Table of density and minimum direct gap for crystals of three elements

The table lists the density and minimum direct gap of 19 crystals of three elements, calculated with LDA in CP2K 2026.2.

```
crystal,structure,density (g/cm³),minimum direct gap (eV)
Mg2PBr,P-6m2,2.705,0.39
Mg2Zn3Se5,R3m,4.547,1.42
CaTiO3,R-3,3.878,3.74
AlGa3O6,Cm,5.501,2.72
Al3GaP4,P-43m,2.859,1.50
AlInS3,R32,4.141,1.67
VCoSi,half-Heusler,6.089,0.96
Al2CdTe4,I-4,5.183,1.84
MgHg2S3,Imm2,6.031,0.41
CaSiAs2,I-42d,3.973,1.24
Cd3SnBr8,P-6m2,4.975,1.85
K2SiF6,Fm-3m,3.069,7.85
GaAl3N4,I-42m,4.117,3.38
BiSeBr,Pnma,7.180,1.50
AlGa3P4,R3m,3.777,1.67
AlInO3,P6_3/mmc,5.892,2.71
Na2ZnSe2,Ibam,4.052,1.84
RbPbBr3,cubic perovskite,4.656,1.33
GeBi4Te7,P-3m1,7.842,0.31
```

Here the minimum direct gap and the density do not vary together in any recognizable way. Of the crystals in the table, 3 contain phosphorus. Their mean density is 3.114 g/cm³, against 5.070 g/cm³ for the remaining crystals. No crystal in the table exceeds the density of GeBi4Te7, which is 7.842 g/cm³, and none falls below that of Mg2PBr, which is 2.705 g/cm³.